The densities of states near the Fermi level of crystals that contain vanadium

None of the values in this table are measured. The densities of states near the Fermi level of these 8 crystals that contain vanadium come from WC calculations carried out in Quantum ESPRESSO. Keep in mind that the structures were not relaxed with the same method: the relaxation was done with PBE. Unlike the other columns, the mean atomic mass needs no calculation, since the formula alone fixes it.

\begin{tabular}{lrrr}
\hline
crystal & structure & mean atomic mass (u) & DOS within 0.2 eV of the Fermi level (states/eV per atom) \\
\hline
TaNbV & Imma & 108.3 & 0.99 \\
VN & rock salt & 32.5 & 0.84 \\
VWN2 & P4/mmm & 65.7 & 0.72 \\
VCrP2 & Imm2 & 41.2 & 0.62 \\
Ti3VSi4 & Pm & 38.4 & 0.55 \\
Li2VTe2 & P-4m2 & 64.0 & 0.52 \\
V2PtP2Br2 & C2/m & 74.1 & 0.52 \\
TaV2MoO6 & R3 & 47.5 & 0.42 \\
\hline
\end{tabular}

Sorting the table by mean atomic mass does not put the density of states near the Fermi level in any recognisable order. Of all the crystals listed, TaNbV has the highest density of states near the Fermi level (0.99 states/eV per atom) and TaV2MoO6 the lowest (0.42 states/eV per atom).